# Calculated band gap, volume per atom and elastic constant C11 of crystals of space group P-6m2

Calculations with LDA in GPAW 26.7.0 provide the band gap, volume per atom and elastic constant C11 of 13 crystals of space group P-6m2, which are set out in the table below. Measured volumes are, as a rule, slightly larger than those from LDA, and measured densities accordingly slightly lower.

| crystal | band gap (eV) | volume per atom (Å³) | C11 (GPa) |
|---|---|---|---|
| BN | 4.20 | 8.60 | 932 |
| HfTiN2 | 0.00 | 10.17 | 573 |
| WMoSe4 | 0.75 | 19.39 | 205 |
| Al3Rh | 0.00 | 14.86 | 172 |
| MoTeSe | 0.60 | 21.45 | 171 |
| WMoTe4 | 0.68 | 23.81 | 147 |
| BaPdAs | 0.00 | 24.72 | 130 |
| Y4As2S3 | 0.00 | 23.86 | 122 |
| CaLiAs | 0.19 | 20.19 | 116 |
| Ba2AgAuBi2 | 0.00 | 30.81 | 107 |
| SrLiAs | 0.59 | 22.69 | 103 |
| AgAu2Sn | 0.00 | 20.56 | 100 |
| BaLiAs | 0.44 | 25.50 | 83 |

The highest elastic constant C11 in the table is found for BN, namely 932 GPa, and the lowest for BaLiAs, namely 83 GPa. Looking across the table, the volume per atom is mostly smaller where the elastic constant C11 is higher, even if this does not hold for every pair of crystals. An exception can be seen in BaPdAs compared with AgAu2Sn, since BaPdAs has a higher elastic constant C11 (130 GPa as opposed to 100 GPa) but a larger volume per atom (24.72 Å³ as opposed to 20.56 Å³). The series CaLiAs 116 GPa, SrLiAs 103 GPa, BaLiAs 83 GPa replaces one element by its heavier counterparts in the same group, and with each replacement the elastic constant C11 decreases.